Table of density and minimum direct gap for crystals that contain chlorine

The following table contains the calculated density and minimum direct gap for 9 crystals that contain chlorine. All values were obtained with PBEsol+D3(BJ) in GPAW.

```
crystal     structure  density (g/cm³)  minimum direct gap (eV)
Li6NCl3         P-3m1             2.00                    2.175
Na3ClO          Pm-3m             2.33                    2.222
MgCl2            R-3m             2.53                    5.477
BeCl2       CdI2 type             2.71                    6.179
Na2BrCl          R-3m             2.97                    4.348
Cs2BrCl          R-3m             3.82                    4.653
BaCl2            Pnma             4.22                    4.763
Al2Se2BrCl       Pmm2             4.25                    1.330
CsICl2           R-3m             4.34                    2.375
```

The highest density in the set belonged to CsICl2, at 4.34 g/cm³, while Li6NCl3 had the lowest density, at 2.00 g/cm³. In this set of crystals, the density varied without any apparent dependence on the minimum direct gap.